This entry records the volume per atom, Debye temperature and formation energy of 12 crystals of two elements. The values came from PBE calculations run in VASP.

```
crystal	structure	volume per atom (Å³)	elastic Debye temperature (K)	formation energy (eV/atom)
ScN	zinc blende	14.7	502.8	-1.61
GeO2	rutile	9.8	701.8	-1.61
CdS	zinc blende	26.1	219.4	-0.63
Mg3As2	P-3m1	21.6	309.0	-0.61
CaCd	CsCl type	28.6	222.5	-0.37
Zr2Zn	I4/mmm	20.5	279.5	-0.18
NbMo3	Cmmm	16.3	426.2	-0.06
SrMg	CsCl type	36.7	214.4	-0.06
Ni2Pd	CdI2 type	12.6	397.9	0.07
Mg7Ti	Fm-3m	21.9	393.1	0.08
CuIr	WC type	13.6	329.9	0.13
CoCu	WC type	11.5	399.7	0.15
```

In most cases, a crystal with a larger volume per atom showed a lower Debye temperature. ScN and Ni2Pd were one exception. Although ScN had the larger volume per atom (14.7 Å³, against 12.6 Å³ for Ni2Pd), its Debye temperature of 502.8 K was higher than the 397.9 K of Ni2Pd. The comparison of NbMo3 with CuIr likewise gave an exception. With 16.3 Å³, NbMo3 had the larger volume per atom (13.6 Å³ for CuIr), but its Debye temperature (426.2 K) was higher than that of CuIr (329.9 K). The highest Debye temperature in the table was found for GeO2, at 701.8 K. The lowest Debye temperature was that of SrMg, at 214.4 K.